**Table of maximum shift of a host atom and outward shift of the neighbours for point defects in crystals that contain zirconium**

The maximum shift of a host atom and outward shift of the neighbours of 13 point defects in crystals that contain zirconium were obtained from MACE-MPA-0+D3(BJ) calculations run in MACE 0.3.16, and the results are tabulated here.

```
crystal,crystal structure,defect,max. shift of a host atom (Å),mean outward shift of neighbours (Å)
ZrHf2Se6,C2/m,"Se vacancy (next to 1 Hf and 2 Zr), cell of 26 atoms",0.289,0.25
Zr3HfO8,P-42m,"Zr vacancy (site 1 of 2), cell of 23 atoms",0.532,0.29
Zr2HfTiO8,Pm,"O vacancy (site 5 of 8), cell of 23 atoms",0.246,0.10
ZrHfSe2S2,P3m1,"Zr vacancy, cell of 23 atoms",1.150,0.16
ZrTi2Pb3O9,Pmm2,"O vacancy (site 6 of 6), cell of 29 atoms",0.234,0.23
ZrGe3O8,Pmmm,"O vacancy (site 1 of 4), cell of 35 atoms",0.233,0.00
ZrHfO4,P-4m2,"Zr vacancy, cell of 23 atoms",0.242,0.22
ZrHf3Te3Se5,Pm,"Zr-on-Hf antisite (site 3 of 3), cell of 24 atoms",0.032,0.02
ZrHf2TiS8,P2/m,"S vacancy (next to 2 Hf and 1 Ti), cell of 23 atoms",0.171,0.14
ZrHfPb2O6,R3m,"Pb vacancy (site 2 of 2), cell of 29 atoms",0.183,0.18
ZrHfTi2O8,P2,"Hf-on-Ti antisite (site 2 of 2), cell of 24 atoms",0.124,0.11
ZrPdSn,half-Heusler,"Sn vacancy, cell of 23 atoms",0.017,0.00
ZrHf2TiO8,Pm,"Zr-on-Hf antisite (site 2 of 2), cell of 24 atoms",0.025,0.02
```

In most cases, a larger outward shift of the neighbours went with a larger maximum shift of a host atom. The Pb vacancy in ZrHfPb2O6 and the O vacancy in Zr2HfTiO8 went against this. With an outward shift of the neighbours of 0.18 Å, the Pb vacancy in ZrHfPb2O6 exceeded the O vacancy in Zr2HfTiO8, at 0.10 Å, yet the maximum shift of a host atom of the Pb vacancy in ZrHfPb2O6 was 0.183 Å and thus smaller than the 0.246 Å of the O vacancy in Zr2HfTiO8.